**Calculated maximum zone-centre phonon frequency without LO shift, Debye temperature and elastic constant C12 for crystals of four elements**

This table records the maximum zone-centre phonon frequency without LO shift, Debye temperature and elastic constant C12 obtained for 10 crystals of four elements. All values were calculated with PET-OMat-S in UPET.

| crystal | structure | max. phonon at Γ, no LO shift (cm⁻¹) | elastic Debye temperature (K) | C12 (GPa) |
|---|---|---|---|---|
| CsMo2BiO8 | P-3m1 | 881 | 189.71 | 22.89 |
| LiPbBO4 | I-4 | 875 | 354.01 | 45.27 |
| MgZn3Cd2O6 | P3m1 | 576 | 348.11 | 83.59 |
| BeAl2SiAs4 | I-42m | 506 | 418.30 | 46.16 |
| Ti3Co3Si2Ge | P-6 | 408 | 528.52 | 106.81 |
| CoNi2PtSi2 | P3m1 | 387 | 351.76 | 217.02 |
| Mg4Cd4Se3S5 | R3m | 363 | 238.47 | 41.83 |
| Al4Ga3Sb5As2 | R3m | 324 | 276.52 | 29.97 |
| MnFe6NiPt2 | P4mm | 269 | 340.34 | 55.67 |
| Ga2In2BiAs3 | P3m1 | 220 | 190.28 | 29.77 |

- As a tendency, the Debye temperature was higher for crystals with a higher elastic constant C12.
- One exception was MgZn3Cd2O6: its elastic constant C12 was higher than that of LiPbBO4 (83.59 GPa against 45.27 GPa), yet its Debye temperature was lower (348.11 K against 354.01 K).
- The calculated elastic constant C12 was highest for CoNi2PtSi2 (217.02 GPa) and lowest for CsMo2BiO8 (22.89 GPa).